# Results for crystals that contain fluorine: effective electron mass, band gap, volume per atom and effective hole mass

Listed below are the effective electron mass, band gap, volume per atom and effective hole mass of 8 crystals that contain fluorine. The numbers come from calculations with PBE+D3(BJ) as the method and GPAW as the code.

| crystal | structure | electron mass (mₑ) | band gap (eV) | volume per atom (Å³) | hole mass (mₑ) |
|---|---|---|---|---|---|
| Ca2SnPbF8 | P4mm | 0.661 | 3.3 | 15.412 | 2.2 |
| SrCa2SnF8 | P4mm | 1.296 | 3.8 | 15.447 | 1.7 |
| Ca2CdSnF8 | P4mm | 0.785 | 2.3 | 14.954 | 3.2 |
| SbI3Cl7F | P1 | 2.004 | 1.2 | 31.329 | 3.2 |
| MgF2 | rutile | 0.529 | 7.0 | 11.030 | 2.8 |
| HfI2F2 | Cmmm | 1.181 | 1.4 | 31.351 | 0.8 |
| BrF3 | Cmc2_1 | 1.555 | 2.0 | 17.262 | 2.2 |
| Rb2HgF4 | I4/mmm | 0.623 | 2.0 | 21.034 | 0.9 |

As a rule, where the band gap is larger, the volume per atom is smaller. Compare SrCa2SnF8 with Ca2CdSnF8: although SrCa2SnF8 has the larger band gap, 3.8 eV as opposed to 2.3 eV, its volume per atom (15.447 Å³) is larger than that of Ca2CdSnF8 (14.954 Å³). Averaged over the 3 crystals that contain calcium, the volume per atom is 15.271 Å³, and over the remaining ones it is 22.401 Å³. No crystal here exceeds HfI2F2 in volume per atom, which reaches 31.351 Å³, and none falls below MgF2, which comes to 11.030 Å³.